For 11 point defects in crystals that contain palladium, the distance to the site's neighbours, change in volume per atom and maximum atomic spin moment were calculated with PBE in VASP, and the results are collected below.

```
crystal      crystal structure                                              defect  mean distance to neighbours (Å)  change in volume (%)  max. spin moment of an atom (μB)
Ni3Pd               Cu3Au type                                            16.7% Au                           2.6423                  7.73                             0.776
FePd                      R-3m                          Au-doped, cell of 32 atoms                           2.7231                  0.54                             2.915
CoNiPd2                 P4/mmm                                              25% Cu                           2.6812                  0.47                             2.017
MnPd                 CsCl type                          Pt-doped, cell of 32 atoms                           2.7548                  0.28                             3.932
Mn2Ni3Pd3                P-4m2                          Ti-doped, cell of 32 atoms                           2.6919                  0.05                             3.792
Fe2Ni2PdPt3               Cmmm                                              25% Co                           2.6785                 −0.56                             3.161
PdPt                    P4/mmm  12.5% Fe, −0.75% biaxial strain in the (001) plane                           2.7551                 −0.60                             3.288
FeAuPd6                 P4/mmm                          Zn-doped, cell of 32 atoms                           2.7878                 −0.77                             3.284
NiPd2RuGe2               P-4m2                          Fe-doped, cell of 24 atoms                           2.4931                 −0.93                             2.230
CdPd5Se                 P4/mmm                          Co-doped, cell of 28 atoms                           2.7908                 −1.37                             2.265
Fe4PdPt3                  Cmmm                                            16.7% Ni                           2.6463                 −2.15                             2.905
```

Knowing the change in volume per atom of one of these crystals tells us little about its distance to the site's neighbours. Among these crystals, Fe4PdPt3 with 16.7% Ni has the smallest change in volume per atom, −2.15 %, and Ni3Pd with 16.7% Au the largest, 7.73 %.